## Computed formation energy, density of states near the Fermi level and density of crystals of two elements

Let's look at 17 crystals of two elements. We use VASP with SOGGA to calculate their formation energy, density of states near the Fermi level and density, and the table sums them up. The mean atomic mass in the table doesn't come from the calculations. We get it straight from the formula.

| crystal | structure | formation energy (eV/atom) | DOS within 0.2 eV of the Fermi level (states/eV per atom) | density (g/cm³) | mean atomic mass (u) |
|---|---|---|---|---|---|
| TaNb3 | Fm-3m | 0.00 | 1.419 | 11.0 | 115 |
| Nb3Mo | Fm-3m | −0.06 | 1.043 | 9.3 | 94 |
| ZrPt8 | I4/mmm | −0.51 | 0.897 | 20.0 | 184 |
| TaIr5 | C2/m | −0.35 | 0.858 | 21.9 | 190 |
| TaPt5 | C2/m | −0.54 | 0.665 | 21.2 | 193 |
| PdTe | NiAs type | −0.39 | 0.498 | 9.4 | 117 |
| Mo3B2 | P4/mbm | −0.47 | 0.479 | 9.2 | 62 |
| PdSn | NiAs type | −0.57 | 0.441 | 9.6 | 113 |
| TaAg5 | C2/m | 0.18 | 0.392 | 12.1 | 120 |
| TaCu5 | C2/m | 0.10 | 0.380 | 11.1 | 83 |
| In2Pt | antifluorite | −0.46 | 0.372 | 11.0 | 142 |
| ZrPb2 | Cmcm | −0.15 | 0.366 | 11.5 | 169 |
| V3B2 | P4/mbm | −0.81 | 0.364 | 6.0 | 35 |
| Cd2Pt | antifluorite | −0.11 | 0.314 | 11.1 | 140 |
| Nb3B2 | P4/mbm | −0.74 | 0.280 | 8.1 | 60 |
| ZrSi | Cmcm | −1.09 | 0.280 | 5.8 | 60 |
| Ta3B2 | P4/mbm | −0.75 | 0.261 | 15.2 | 113 |

Density and mean atomic mass tend to move together here: a higher density usually comes with a higher mean atomic mass. Ta3B2 breaks this: its density is 15.2 g/cm³ against 11.0 g/cm³ for In2Pt, so it has the higher density, yet its mean atomic mass of 113 u is lower than the 142 u of In2Pt. In2Pt has the heavier atoms, yet it is the less dense of the two. The reason is that its atoms take up more room, 21.34 Å³ per atom against 12.35 Å³ for Ta3B2. Density is mean atomic mass over volume per atom, so the extra volume outweighs the extra mass. The same thing happens with TaCu5 and PdTe. Going from PdTe to TaCu5, the density rises from 9.4 g/cm³ to 11.1 g/cm³, and still the mean atomic mass of TaCu5, at 83 u, is lower than the 117 u of PdTe. Why is PdTe less dense than TaCu5 when its atoms are heavier? It comes down to room. The volume per atom of PdTe is 20.70 Å³, while that of TaCu5 is 12.42 Å³, and density is mass over volume per atom. V3B2 6.0 g/cm³, Nb3B2 8.1 g/cm³, Ta3B2 15.2 g/cm³: we swap one element for the next one down its group, and the density goes up at every step. The 6 crystals that contain tantalum have a mean density of 15.4 g/cm³, and the others have one of 10.1 g/cm³. TaIr5 has the highest density in the table, 21.9 g/cm³, and ZrSi has the lowest, 5.8 g/cm³.